## Band gaps of crystals that contain cadmium

9 crystals that contain cadmium were calculated with r2SCAN+D3(BJ) in GPAW 26.7.0. The table gives their band gaps. Geometry relaxation was done separately, with r2SCAN. Mean atomic mass comes from the formula, not from the calculations.

```
crystal,structure,band gap (eV),mean atomic mass (u)
KCdHCO3,P-6m2,1.99,30.4
CdAgHCO3,P-6m2,2.25,40.2
CsCdHCO3,P-6m2,1.21,43.8
CdAgAsS3,Cc,1.93,65.2
In2CdS4,Ama2,1.45,67.2
In2CdSnP4,I-42m,0.89,73.1
CdHgS2,P4/mmm,0.00,94.3
Cd2HgTe2S,Imm2,0.51,118.8
Cd2Pb,antifluorite,0.00,144.0
```

For the remaining entries the mean band gap is 0.80 eV, against 1.82 eV for the 3 that contain oxygen. Where the band gap is larger, the mean atomic mass is usually lower. Compare CdAgHCO3 with KCdHCO3: band gap 2.25 eV and 1.99 eV, mean atomic mass 40.2 u and 30.4 u. Here the larger band gap comes with the higher mean atomic mass.